# Lattice parameter a, maximum zone-centre phonon frequency without LO shift and minimum optical phonon frequency computed for a set of crystals of space group P4/nbm

Calculations with MACE-MPA-0 in MACE 0.3.16 gave the lattice parameter a, maximum zone-centre phonon frequency without LO shift and minimum optical phonon frequency of the 11 crystals of space group P4/nbm listed here.

| crystal | a (Å) | max. phonon at Γ, no LO shift (cm⁻¹) | min. optical phonon at Γ (cm⁻¹) |
|---|---|---|---|
| SiCO4 | 4.642 | 1052.0 | -99.30 |
| GeCO4 | 4.979 | 895.6 | 55.48 |
| HfGeO4 | 5.120 | 756.8 | 115.68 |
| ZrGeO4 | 5.180 | 732.8 | 140.83 |
| SnCO4 | 5.226 | 920.0 | 69.09 |
| LaTiAl2O6 | 5.290 | 940.5 | -291.90 |
| LaLuAl2O6 | 5.291 | 800.1 | -178.41 |
| LaScAl2O6 | 5.296 | 873.4 | -251.83 |
| CsErSe4 | 6.239 | 227.6 | 39.93 |
| NiBi4 | 6.649 | 115.7 | 13.06 |
| AuBi4 | 6.912 | 81.8 | 12.27 |

A higher maximum zone-centre phonon frequency without LO shift generally went together with a smaller lattice parameter a. One exception was LaTiAl2O6: its maximum zone-centre phonon frequency without LO shift was higher than that of HfGeO4 (940.5 cm⁻¹ against 756.8 cm⁻¹), yet its lattice parameter a was larger (5.290 Å against 5.120 Å). Averaged over the 8 crystals that contain oxygen, the lattice parameter a was 5.128 Å. For the remaining crystals the mean was 6.600 Å.

The table gave phonon frequencies as computed, with imaginary frequencies written as negative values. Any negative entry therefore meant that the structure, as set up, was not stable.